This table lists minimum optical phonon frequency, density of states near the Fermi level and maximum zone-centre phonon frequency without LO shift for 10 crystals that contain titanium, all calculated with PBEsol in Quantum ESPRESSO.

```
crystal   structure  min. optical phonon at Γ (cm⁻¹)  DOS within 0.2 eV of the Fermi level (states/eV per atom)  max. phonon at Γ, no LO shift (cm⁻¹)
TiS         WC type                              345                                                       0.19                                387.96
TiAlN2        P-4m2                              250                                                       0.55                                657.95
Ti2N      CdI2 type                              197                                                       1.08                                593.60
Ti3CN2        P-3m1                              182                                                       0.37                                662.33
Ti2AsC         R-3m                              168                                                       0.77                                601.41
Ti3In    Cu3Au type                              161                                                       1.05                                246.01
TiW2         I4/mmm                              158                                                       0.94                                268.34
TiRu6Mo      P4/mmm                              126                                                       1.17                                229.20
Ti2TaW5      I4/mmm                              125                                                       1.03                                287.78
TiMo3         Pm-3n                              122                                                       0.92                                289.51
```

Density of states near the Fermi level and maximum zone-centre phonon frequency without LO shift mostly pull in opposite directions in this table. One exception is Ti2N against TiW2: Ti2N has the higher density of states near the Fermi level (1.08 states/eV per atom versus 0.94 states/eV per atom), but its maximum zone-centre phonon frequency without LO shift is higher, 593.60 cm⁻¹ versus 268.34 cm⁻¹. TiRu6Mo has the highest density of states near the Fermi level here, 1.17 states/eV per atom. At the other end is TiS, with 0.19 states/eV per atom.